Below are 11 crystals of the Cu3Au type with their Poisson's ratio, lattice parameter a, bulk modulus and shear modulus. All values were calculated with PBEsol using VASP.

\begin{tabular}{lrrrr}
\hline
crystal & Poisson's ratio & a (Å) & bulk modulus (GPa) & shear modulus (GPa) \\
\hline
Au3Pb & 0.475 & 4.278 & 111 & 6 \\
ZnAu3 & 0.434 & 4.021 & 159 & 22 \\
Au3Rh & 0.422 & 4.006 & 198 & 32 \\
SrAg3 & 0.410 & 4.451 & 53 & 10 \\
Ag3Au & 0.377 & 4.055 & 133 & 36 \\
Cu3Ru & 0.376 & 3.635 & 201 & 54 \\
Cu3Ir & 0.361 & 3.646 & 217 & 66 \\
Cd3Ni & 0.359 & 4.095 & 99 & 31 \\
Zn3Ni & 0.340 & 3.681 & 136 & 49 \\
Be3Ni & 0.295 & 3.218 & 159 & 75 \\
Zr3Ga & 0.279 & 4.296 & 109 & 57 \\
\hline
\end{tabular}

The lattice parameter a of SrAg3 is the largest in the table, at 4.451 Å, and that of Be3Ni the smallest, at 3.218 Å. Where the bulk modulus is higher, the lattice parameter a is mostly smaller. Compare Cu3Ir with Be3Ni: the bulk modulus is 217 GPa against 159 GPa, so higher for Cu3Ir, while the lattice parameter a of Cu3Ir is larger, 3.646 Å against 3.218 Å. Splitting the table, the 3 crystals that contain nickel give a mean lattice parameter a of 3.665 Å, and the rest give 4.048 Å.